VASP was used with r2SCAN to calculate the formation energy, density and band gap of 8 crystals of space group P4mm that contain oxygen. The table gives the results. The column of mean atomic mass is not output of the calculations. It is taken from the formula.

| crystal | mean atomic mass (u) | formation energy (eV/atom) | density (g/cm³) | band gap (eV) |
|---|---|---|---|---|
| LaInAg2Se2O2 | 82.43 | -1.4515 | 7.19 | 0.00 |
| InAg2SbO5 | 59.15 | -0.8523 | 6.82 | 0.00 |
| VInAg2O5 | 51.28 | -1.1998 | 6.40 | 0.00 |
| SrNbNO2 | 45.31 | -2.5837 | 5.38 | 1.92 |
| ZrGeO3 | 42.37 | -2.4306 | 5.01 | 1.66 |
| BaCaZrTiO6 | 41.25 | -3.4831 | 5.05 | 2.02 |
| MgSnO3 | 38.20 | -1.9509 | 4.64 | 1.90 |
| WMoP2O10 | 35.84 | -2.2768 | 5.19 | 0.00 |

Where the band gap is larger, the formation energy is mostly lower. MgSnO3 is an exception. Its band gap is larger than that of ZrGeO3, 1.90 eV against 1.66 eV. Yet its formation energy is higher, -1.9509 eV/atom against -2.4306 eV/atom. Of the crystals listed, 3 contain indium. Their band gap averages 0.00 eV, against 1.50 eV for the others.